**Longitudinal speed of sound and shear modulus across crystals of space group Pmm2**

For 15 crystals of space group Pmm2 I calculated the longitudinal speed of sound and shear modulus with PET-OMat-S, using UPET. The results are in the table below.

| crystal | longitudinal speed of sound (km/s) | shear modulus (GPa) |
|---|---|---|
| Al8BiAs7 | 5.29 | 37.13 |
| Mg2InAu | 3.19 | 13.87 |
| Hf2PdPtSiGe | 4.58 | 62.41 |
| MnCo2Ni4Pt | 5.15 | 84.93 |
| TaNbP2 | 6.44 | 123.37 |
| MgCdSeS | 4.27 | 16.62 |
| GaBAsP | 6.39 | 64.53 |
| Ca2NbFeO6 | 6.01 | 41.67 |
| AlCu4Ag3 | 4.12 | 25.66 |
| Ga3InSbN3 | 5.19 | 53.01 |
| Fe2PdPt | 4.20 | 67.78 |
| MnFe2Co3Ni6 | 5.84 | 87.79 |
| Nb3AlNiMo3 | 5.82 | 76.30 |
| Ge2SnAs | 3.91 | 26.59 |
| Co3Ni3Cu2 | 5.63 | 77.65 |

The highest shear modulus in the table belongs to TaNbP2 (123.37 GPa), the lowest to Mg2InAu (13.87 GPa). I see a general tendency for a higher shear modulus to go with a higher longitudinal speed of sound. One exception is MnCo2Ni4Pt: its shear modulus is higher than that of Ca2NbFeO6 (84.93 GPa against 41.67 GPa), yet its longitudinal speed of sound is lower (5.15 km/s against 6.01 km/s). Fe2PdPt and Al8BiAs7 likewise do not fit. Of the two, Fe2PdPt has the higher shear modulus, 67.78 GPa as opposed to 37.13 GPa, yet I get a longitudinal speed of sound of 4.20 km/s for Fe2PdPt, which is lower than the 5.29 km/s of Al8BiAs7. The 4 crystals that contain nickel have a mean shear modulus of 81.67 GPa. The others average 48.42 GPa.